### Results for crystals of space group P6_3mc: density, minimum direct gap, formation energy and mean nearest-neighbour distance

Calculations with WC in GPAW give the density, minimum direct gap, formation energy and mean nearest-neighbour distance of 10 crystals of space group P6_3mc. The table collects the results.

```
crystal  density (g/cm³)  minimum direct gap (eV)  formation energy (eV/atom)  mean nearest-neighbour distance (Å)
CdHgS2             6.218                    0.156                      -0.416                               2.5324
LiZnSb             5.413                    0.351                      -0.376                               2.7128
ZnHgS2             6.157                    0.362                      -0.476                               2.3779
KSnSb              4.342                    0.373                      -0.331                               3.1005
HgPbTe2            6.934                    0.544                      -0.104                               2.8872
MgHgS2             4.978                    0.741                      -0.813                               2.4794
BeHgS2             5.878                    0.751                      -0.519                               2.2004
LiBeSb             4.568                    1.256                      -0.286                               2.5446
LiMgSb             3.575                    1.309                      -0.519                               2.8520
SiC                3.208                    3.265                      -0.259                               1.8872
```

- Among these crystals, the minimum direct gap of SiC is largest, namely 3.265 eV. That of CdHgS2 is smallest, namely 0.156 eV.
- The density and the minimum direct gap tend to move in opposite directions. Where the density is higher, the minimum direct gap is mostly smaller.
- HgPbTe2 is an exception. Its density is higher than that of LiZnSb (6.934 g/cm³ against 5.413 g/cm³). Yet its minimum direct gap, 0.544 eV, is larger than that of LiZnSb, 0.351 eV.
- Of the crystals listed, 5 contain mercury. Their mean minimum direct gap is 0.511 eV. The mean for the remainder is 1.311 eV.